Calculations with r2SCAN+D3(BJ) in GPAW gave the band gap, effective hole mass and effective electron mass of 7 crystals that contain selenium shown in the table. All structures had been relaxed beforehand using PBEsol. The mean atomic mass is not a calculated result. It follows from the chemical formula.

| crystal | band gap (eV) | hole mass (mₑ) | mean atomic mass (u) | electron mass (mₑ) |
|---|---|---|---|---|
| Na4SeS (Pmmn) | 2.765 | 1.54 | 34 | 0.28 |
| BaSe2 (I4/mmm) | 1.314 | 0.75 | 98 | 0.88 |
| CdPbSeS (R3m) | 0.862 | 0.45 | 108 | 0.22 |
| ZnCdSeS (P3m1) | 1.162 | 0.36 | 72 | 0.14 |
| CdSe (wurtzite) | 1.129 | 0.27 | 96 | 0.10 |
| CdHgSeS (P3m1) | 0.323 | 0.13 | 106 | 0.05 |
| ZnHgSe2 (P3m1) | 0.364 | 0.12 | 106 | 0.05 |

- Crystals with a larger effective electron mass tend to have a larger effective hole mass.
- The tendency does not hold for BaSe2 compared with Na4SeS. Although BaSe2 has the larger effective electron mass (0.88 mₑ, against 0.28 mₑ for Na4SeS), its effective hole mass of 0.75 mₑ is smaller than the 1.54 mₑ of Na4SeS.
- Crystals that contain cadmium (4 entries) have a mean effective hole mass of 0.30 mₑ, the others one of 0.80 mₑ.